For 7 point defects in crystals that contain oxygen, we collect here the maximum atomic spin moment and maximum gap near the Fermi level as calculated with HSE06 using the unnamed code. The crystal structures had been relaxed beforehand with LDA.

| crystal | crystal structure | defect | max. spin moment of an atom (μB) | max. gap near the Fermi level (eV) |
|---|---|---|---|---|
| Ba2ZrTiO6 | P4mm | Ti vacancy, cell of 39 atoms | 0.59 | 3.101 |
| La2O3 | C2/m | N-doped, −2.4% biaxial strain in the (10-10) plane, cell of 40 atoms | 0.69 | 2.596 |
| ZrTi3O8 | Cmmm | Zr vacancy, cell of 47 atoms | 0.49 | 2.455 |
| Al3GaO6 | R3 | Al vacancy (site 3 of 3), cell of 39 atoms | 0.53 | 5.362 |
| KCoO2 | P4/nmm | Pb-doped, cell of 32 atoms | 2.77 | 1.511 |
| CrAuO2 | C2/m | Cr-on-Au antisite, cell of 32 atoms | 3.14 | 0.822 |
| BaSrTiSnO6 | Pmm2 | H interstitial, cell of 31 atoms | 0.49 | 3.507 |

There is a general trend for the maximum gap near the Fermi level to be smaller where the maximum atomic spin moment is larger. Still, there are departures from the trend, such as the Ti vacancy in Ba2ZrTiO6 and the Zr vacancy in ZrTi3O8. Here the Ti vacancy in Ba2ZrTiO6 has the larger maximum atomic spin moment, at 0.59 μB against 0.49 μB, while its maximum gap near the Fermi level is larger, at 3.101 eV against 2.455 eV. The mean maximum atomic spin moment is 0.52 μB among the 3 crystals that contain titanium and 1.78 μB among the rest.